### Results for crystals that contain gallium: elastic constant C13 and mean nearest-neighbour distance

The following table contains calculated values of the elastic constant C13 and mean nearest-neighbour distance for 11 crystals that contain gallium. The calculations were performed in tblite with GFN1-xTB. The values of mean atomic mass were taken from the formulas and are not outputs of the calculations.

| crystal | structure | C13 (GPa) | mean atomic mass (u) | mean nearest-neighbour distance (Å) |
|---|---|---|---|---|
| Ga5SbAs6 | P31m | 48 | 76.66 | 2.4941 |
| AlGa4SbAs4 | R3m | 33 | 72.73 | 2.4868 |
| AlGaInAs3 | P3m1 | 42 | 72.72 | 2.4755 |
| Ga5As4P | I-4 | 44 | 67.93 | 2.4715 |
| Al3Ga4InAs8 | R3m | 34 | 67.13 | 2.4430 |
| Ga3AlAs4 | P-4m2 | 38 | 66.98 | 2.4685 |
| Ga2In3P5 | I-4m2 | 58 | 63.88 | 2.4863 |
| GaAlAs2 | I-42d | 49 | 61.64 | 2.4378 |
| Al4GaAs5 | I-4 | 53 | 55.23 | 2.4238 |
| Ga2In3AsN6 | P3m1 | 53 | 53.57 | 2.0708 |
| Al2GaAs2P | I-4m2 | 50 | 50.75 | 2.4160 |

The elastic constant C13 ranges from 33 GPa for AlGa4SbAs4 to 58 GPa for Ga2In3P5. A tendency is apparent: where the mean atomic mass is higher, the elastic constant C13 is usually lower. This does not hold for Ga5SbAs6 and Al3Ga4InAs8. The mean atomic mass is 76.66 u for Ga5SbAs6 and 67.13 u for Al3Ga4InAs8, whereas the elastic constant C13 is 48 GPa for Ga5SbAs6 and 34 GPa for Al3Ga4InAs8, so that the elastic constant C13 of Ga5SbAs6 is higher. Separating the 7 crystals that contain aluminium from the rest gives mean elastic constants C13 of 43 GPa and 51 GPa, respectively.